The table below lists the outward shift of the neighbours, maximum shift of a host atom and defect formation energy of 13 point defects in crystals that contain calcium, all calculated with PBEsol in VASP 6.6.1.

```
crystal    crystal structure                                                                   defect  mean outward shift of neighbours (Å)  max. shift of a host atom (Å)  defect formation energy (eV)
CaMgO4                P2_1/c                                      Ca-on-Mg antisite, cell of 24 atoms                                 0.158                           0.17                        −0.336
CaLaCd2              Heusler                                      Ca-on-La antisite, cell of 32 atoms                                −0.015                           0.02                         0.121
CaAg                    Cmcm                                      Ag-on-Ca antisite, cell of 24 atoms                                −0.139                           0.18                         0.615
CaMgNi4                F-43m                                      Ni-on-Mg antisite, cell of 24 atoms                                −0.034                           0.09                         1.484
Ca2Cu6P5              I4/mmm                                P vacancy (site 1 of 3), cell of 25 atoms                                 0.000                           0.17                         1.673
CaZn2SbAs               P3m1                                             Sb vacancy, cell of 29 atoms                                −0.412                           0.48                         1.968
Ca3SiO                  Imma                              Ca vacancy (11-fold site), cell of 29 atoms                                 0.087                           0.39                         2.230
CaMg5Te6                  Cm                               Mg vacancy (site 3 of 5), cell of 23 atoms                                 0.269                           0.97                         3.167
Ca3SnH2                 Cmcm                                             Sn vacancy, cell of 23 atoms                                 0.029                           0.15                         3.450
CaZn2P2                 C2/m  Ca vacancy, +1.5% biaxial strain in the (10-10) plane, cell of 29 atoms                                 0.005                           0.08                         4.315
CaLiN                   Pnma                                             Ca vacancy, cell of 23 atoms                                −0.369                           2.13                         4.379
CaYPS                   Pmmm     S vacancy, −1.6% biaxial strain in the (100) plane, cell of 31 atoms                                 0.048                           0.10                         4.492
CaSeO4                I4_1/a                                             Ca vacancy, cell of 23 atoms                                 0.037                           0.17                        11.138
```

In this table the defect formation energy and the outward shift of the neighbours show no clear relation to each other. The Ca vacancy in CaZn2P2 and the Ca vacancy in CaLiN have almost the same defect formation energy, 4.315 eV and 4.379 eV, but their outward shift of the neighbours differs clearly, 0.005 Å against −0.369 Å. These are neutral defects. Their energies are taken relative to the pure elements, with which atoms are exchanged.